The Poisson's ratio and elastic constant C33 of 9 crystals of four elements are given in the table below. None of these values is measured: each was calculated with rVV10 in the unnamed code.

| crystal | structure | Poisson's ratio | C33 (GPa) |
|---|---|---|---|
| HfZnGe2O5 | P3m1 | 0.3642 | 29.50 |
| ZnGe2SnO5 | P3m1 | 0.3774 | 31.45 |
| La2SeCl2F2 | R-3m | 0.2788 | 35.72 |
| Zr4Te3Se3S2 | P3m1 | 0.3692 | 36.90 |
| Al4TeSeS2 | P3m1 | 0.2661 | 37.46 |
| Bi5SbTe3Se3 | P3m1 | 0.2647 | 43.75 |
| GeSb2Te2Se2 | R3m | 0.2601 | 48.93 |
| ScSn2SbSe5 | P3m1 | 0.2756 | 63.80 |
| Ba2TiRuO6 | P4/mmm | 0.2553 | 289.67 |

Of the crystals in the table, Ba2TiRuO6 has the highest elastic constant C33 (289.67 GPa) and HfZnGe2O5 has the lowest elastic constant C33 (29.50 GPa). The data suggest that the Poisson's ratio tends to decrease as the elastic constant C33 increases, even if not every crystal follows this.

ScSn2SbSe5 and Bi5SbTe3Se3 are a case where the tendency fails, since ScSn2SbSe5 has the higher elastic constant C33 (63.80 GPa compared with 43.75 GPa) but a Poisson's ratio that is higher (0.2756 compared with 0.2647). Although the elastic constant C33 of Zr4Te3Se3S2 (36.90 GPa) is very close to that of Al4TeSeS2 (37.46 GPa), the Poisson's ratio is quite different: 0.3692 against 0.2661.